**Volume per atom and density of crystals of space group I4/mmm**

Listed here are 6 crystals of space group I4/mmm together with their volume per atom and density. The values come from PBEsol calculations run in Quantum ESPRESSO. The mean atomic mass is not a result of the calculations. It follows directly from the formula.

```
crystal,volume per atom (Å³),density (g/cm³),mean atomic mass (u)
Ta2Mo5,15.9,12.6,120
Hf4As4C,25.2,7.5,114
Cd,21.4,8.7,112
Ba2SnO4,16.3,6.6,65
Ag2PdH4,10.2,7.6,47
K2MgCl4,26.6,2.2,35
```

Among these crystals, Ta2Mo5 has the highest density (12.6 g/cm³) and K2MgCl4 the lowest (2.2 g/cm³). On the whole, the density and the mean atomic mass rise together: a higher density mostly goes with a higher mean atomic mass. For Cd and Hf4As4C, the relation is reversed. The density of Cd is higher (8.7 g/cm³ against 7.5 g/cm³), but its mean atomic mass is lower (112 u against 114 u). Density is mean atomic mass divided by volume per atom. For Hf4As4C, the volume per atom is 25.2 Å³ against 21.4 Å³ for Cd, and this difference is large enough to make Hf4As4C less dense despite its heavier atoms. The crystals Hf4As4C and Ag2PdH4 have nearly the same density (7.5 g/cm³ and 7.6 g/cm³), but clearly different values of the mean atomic mass: 114 u and 47 u.